The formation energy, band gap, density and effective electron mass of crystals that contain calcium

The table below lists the calculated formation energy, band gap, density and effective electron mass of 11 crystals that contain calcium, obtained with LDA in VASP. It is common for LDA to underestimate band gaps compared with measurement.

| crystal | formation energy (eV/atom) | band gap (eV) | density (g/cm³) | electron mass (mₑ) |
|---|---|---|---|---|
| CaSiN2 (I-42d) | −1.604 | 3.952 | 3.4 | 1.35 |
| SrCaTi2O6 (P4/mmm) | −3.561 | 1.815 | 4.7 | 0.51 |
| CaLiBi (half-Heusler) | −0.771 | 1.438 | 4.8 | 0.49 |
| Ca2ZrSnO6 (P4/mmm) | −3.012 | 3.670 | 4.9 | 0.37 |
| BaCaZr2O6 (Amm2) | −3.629 | 3.326 | 5.4 | 0.74 |
| Ba2SrCaTi4O12 (Imm2) | −3.544 | 1.918 | 5.5 | 0.58 |
| BaCaSn2O6 (Pm) | −2.545 | 1.339 | 6.3 | 0.21 |
| BaCaHfTiO6 (I-4) | −3.633 | 2.748 | 6.7 | 1.77 |
| Ca4Hf3SnO12 (P-1) | −3.547 | 4.399 | 6.9 | 0.53 |
| CaHf2O5 (Cmcm) | −3.834 | 4.715 | 7.1 | 2.01 |
| BaCaHf2O6 (Amm2) | −3.750 | 3.652 | 7.7 | 0.63 |

Broadly, crystals with a higher density tend to have a lower formation energy. Not every crystal follows this pattern. Compare BaCaSn2O6 and SrCaTi2O6, whose density values are 6.3 g/cm³ and 4.7 g/cm³, respectively. Although the density of BaCaSn2O6 is higher, its formation energy (−2.545 eV/atom) is higher than that of SrCaTi2O6 (−3.561 eV/atom).

The highest density in the table belongs to BaCaHf2O6 (7.7 g/cm³), and the lowest to CaSiN2 (3.4 g/cm³). On average, the density comes to 7.1 g/cm³ for the 4 crystals that contain hafnium and to 5.0 g/cm³ for the others.